UPET was used to calculate density and mean nearest-neighbour distance at the PET-OMat-S+D3(BJ) level for 10 crystals of three elements, and the table reports the values obtained. The mean atomic mass is not a calculated result. It follows directly from the chemical formula.

```
crystal	density (g/cm³)	mean atomic mass (u)	mean nearest-neighbour distance (Å)
SrZnO2 (Pnma)	5.5	46.2	2.121
MgGeO3 (Cm)	4.4	29.0	1.839
Ca3PCl3 (Pm-3m)	2.4	36.8	2.818
ScGa3O6 (Cm)	5.1	35.0	1.891
Na2PtH6 (Fm-3m)	4.5	27.5	1.840
Zr2SeS3 (P3m1)	4.4	59.6	2.579
YSc2N3 (C2/m)	5.0	36.8	2.274
BaZrO3 (I4/mcm)	6.2	55.3	2.268
TaPBr8 (P2/m)	4.9	85.1	2.491
ZnPbTe2 (P3m1)	6.2	131.9	2.815
```

Mean nearest-neighbour distance ranges from 1.839 Å for MgGeO3 to 2.818 Å for Ca3PCl3. The data show a tendency for a larger mean nearest-neighbour distance to go with a higher mean atomic mass. The tendency does not hold for Ca3PCl3 compared with TaPBr8. Although the mean nearest-neighbour distance of Ca3PCl3 is larger (2.818 Å against 2.491 Å), its mean atomic mass, 36.8 u, is lower than the 85.1 u of TaPBr8. Ca3PCl3 and ZnPbTe2 have nearly the same mean nearest-neighbour distance (2.818 Å and 2.815 Å) but clearly different mean atomic masses (36.8 u and 131.9 u).